Crystals that contain copper: calculated density and mean nearest-neighbour distance

For 9 crystals that contain copper, we calculated the density and mean nearest-neighbour distance with PW91, using GPAW, and the results are collected in the table below. No calculation is needed for the mean atomic mass, which follows from the formula of each crystal.

| crystal | structure | density (g/cm³) | mean nearest-neighbour distance (Å) | mean atomic mass (u) |
|---|---|---|---|---|
| CuScO2 | P-6m2 | 4.682 | 2.1183 | 35.1 |
| AlGaCu2O4 | P-3m1 | 5.478 | 1.9055 | 36.0 |
| AlCuS2 | I-42d | 3.412 | 2.2923 | 38.7 |
| GaCuS2 | I-42d | 4.231 | 2.3208 | 49.3 |
| NiCu | P4/mmm | 8.918 | 2.5095 | 61.1 |
| NbCu | NiAs type | 7.810 | 2.4901 | 78.2 |
| CuPd | CsCl type | 10.259 | 2.6143 | 85.0 |
| ZnCu2GeTe4 | I-42m | 5.771 | 2.6000 | 96.9 |
| CuRh2Sn | Heusler | 10.660 | 2.6976 | 97.0 |

Crystals with a larger mean nearest-neighbour distance tend to have a higher density as well. The trend does not hold for AlCuS2 and AlGaCu2O4. Although the mean nearest-neighbour distance of AlCuS2, 2.2923 Å, is larger than that of AlGaCu2O4, 1.9055 Å, its density is lower, at 3.412 g/cm³ against 5.478 g/cm³. The highest density in the table belongs to CuRh2Sn (10.660 g/cm³), and the lowest belongs to AlCuS2 (3.412 g/cm³). The mean nearest-neighbour distance of CuPd (2.6143 Å) is close to that of ZnCu2GeTe4 (2.6000 Å), whereas their density is clearly different (10.259 g/cm³ and 5.771 g/cm³).